Volume per atom, effective electron mass and formation energy of crystals of three elements

The table lists the volume per atom, effective electron mass and formation energy of 13 crystals of three elements, which we calculate with r2SCAN+rVV10 in the unnamed plane-wave code.

| crystal | structure | volume per atom (Å³) | electron mass (mₑ) | formation energy (eV/atom) |
|---|---|---|---|---|
| La3ScO6 | Cm | 15.6 | 3.1 | −3.704 |
| YNbO4 | P2_1 | 11.8 | 1.5 | −3.425 |
| SnSiO4 | P2 | 14.2 | 0.5 | −2.256 |
| MgPbO3 | R3c | 11.9 | 0.3 | −1.855 |
| Cr3WO12 | Pm | 11.7 | 2.0 | −1.754 |
| YGa2N3 | P-3m1 | 11.0 | 0.3 | −0.717 |
| W3Te2S4 | P1 | 21.0 | 0.7 | −0.674 |
| ZnPbSe2 | P6_3mc | 26.8 | 0.3 | −0.633 |
| Sn4SeS7 | P3m1 | 23.5 | 0.5 | −0.576 |
| Ge4Se3S | Pm | 23.1 | 0.3 | −0.238 |
| W2Te3Se | Cm | 24.5 | 0.5 | −0.200 |
| Cu4SeO | P-43m | 17.0 | 0.5 | −0.182 |
| SiSbTe3 | R-3 | 32.4 | 0.1 | −0.136 |

The data show a broad trend in which the volume per atom is larger where the formation energy is higher. Compared with La3ScO6, YGa2N3 has a higher formation energy (−0.717 eV/atom against −3.704 eV/atom) but a smaller volume per atom (11.0 Å³ against 15.6 Å³), contrary to the trend. Of all crystals listed, SiSbTe3 shows the highest formation energy, at −0.136 eV/atom, while La3ScO6 shows the lowest, at −3.704 eV/atom.